**Films with (110) faces: ionisation energy, electron affinity and mean nearest-neighbour distance**

Calculations with PBE, carried out in GPAW 26.7.0, yielded the ionisation energy, electron affinity and mean nearest-neighbour distance of the 10 films with (110) faces shown in the table.

| crystal | crystal structure | film | ionisation energy (eV) | electron affinity (eV) | mean nearest-neighbour distance (Å) |
|---|---|---|---|---|---|
| RbKAu2(110) | Heusler | 11.6 Å | 3.4 | 2.7 | 3.47 |
| BaTe(110) | rock salt | 10.0 Å | 4.1 | 2.5 | 3.40 |
| BaS(110) | rock salt | 9.1 Å | 3.9 | 1.7 | 3.04 |
| Na2Se(110) | – | 10 Å, Na at the surface | 4.6 | 2.6 | 2.89 |
| PbS(110) | rock salt | 10.6 Å | 4.3 | 4.3 | 2.87 |
| PbSe(110) | rock salt | 4.4 Å | 4.8 | 3.3 | 2.85 |
| SrS(110) | rock salt | 4.2 Å | 4.6 | 2.0 | 2.81 |
| LiGaS2(110) | I-42d | 10.0 Å | 6.3 | 3.6 | 2.30 |
| ZnCl2(110) | I-42d | 6.2 Å | 7.6 | 3.8 | 2.20 |
| BP(110) | zinc blende | 6.4 Å | 5.8 | 5.1 | 1.92 |

The mean nearest-neighbour distance ranges from 1.92 Å for BP(110) to 3.47 Å for RbKAu2(110). Crystals with a higher ionisation energy tend to have a smaller mean nearest-neighbour distance. One departure is seen for BaTe(110), whose ionisation energy of 4.1 eV is higher than the 3.9 eV of BaS(110), while its mean nearest-neighbour distance of 3.40 Å is larger than the 3.04 Å of BaS(110).